### Calculated outward shift of the neighbours, defect formation energy and maximum shift of a host atom of aluminium vacancies in crystals that contain antimony

In this example we computed the outward shift of the neighbours, defect formation energy and maximum shift of a host atom of 16 aluminium vacancies in crystals that contain antimony. Every calculation used PET-OMat-S and was run in UPET 0.3.1.

```
crystal       crystal structure                                                                  defect  mean outward shift of neighbours (Å)  defect formation energy (eV)  max. shift of a host atom (Å)
AlInSbAs                   P3m1                             Al vacancy (next to 4 As), cell of 35 atoms                                  0.11                           3.1                           0.24
ScAlSb2                     R3m                                            Al vacancy, cell of 27 atoms                                 -0.12                           2.7                           0.70
Al2Ga3Sb3As2                R3m                    Al vacancy (next to 3 As and 1 Sb), cell of 29 atoms                                 -0.12                           2.9                           0.46
Al3SbAs2                   P3m1                              Al vacancy (site 3 of 6), cell of 35 atoms                                 -0.16                           3.3                           0.50
Al4InSb5                    R3m                              Al vacancy (site 3 of 4), cell of 29 atoms                                 -0.17                           2.4                           0.33
AlIn2Sb3                   P3m1                                            Al vacancy, cell of 23 atoms                                 -0.19                           2.1                           0.58
Al6InSb7                    R3m                              Al vacancy (site 6 of 6), cell of 41 atoms                                 -0.20                           2.4                           0.37
AlGa2Sb2P                  P3m1                                            Al vacancy, cell of 23 atoms                                 -0.21                           2.4                           0.21
AlB2Sb2As                  P3m1                                            Al vacancy, cell of 23 atoms                                 -0.22                           2.3                           0.26
Al3Ga4Sb7                   R3m                              Al vacancy (site 3 of 3), cell of 41 atoms                                 -0.24                           2.2                           0.32
AlSb                   wurtzite  Al vacancy, +0.8% biaxial strain in the (0001) plane, cell of 35 atoms                                 -0.24                           2.5                           0.25
InAlSb2                    P3m1                                            Al vacancy, cell of 35 atoms                                 -0.26                           2.1                           0.50
Al4Sb3P                   P-43m                                            Al vacancy, cell of 31 atoms                                 -0.26                           2.6                           0.36
Al2Ga5Sb7                  Imm2                                            Al vacancy, cell of 27 atoms                                 -0.27                           2.0                           0.41
AlGa2SbAs2                 Imm2                                            Al vacancy, cell of 29 atoms                                 -0.32                           2.3                           0.50
AlGaInSb3                  P3m1                                            Al vacancy, cell of 23 atoms                                 -0.52                           1.9                           2.08
```

The outward shift of the neighbours was largest for the Al vacancy in AlInSbAs at 0.11 Å and smallest for the Al vacancy in AlGaInSb3 at -0.52 Å. The defect formation energy and the outward shift of the neighbours tended to move together. Crystals whose defect formation energy was higher mostly had an outward shift of the neighbours that was larger. Not all crystals followed this. Compared with the Al vacancy in AlIn2Sb3, the Al vacancy in Al4Sb3P had a higher defect formation energy, 2.6 eV against 2.1 eV, and still a smaller outward shift of the neighbours, -0.26 Å against -0.19 Å.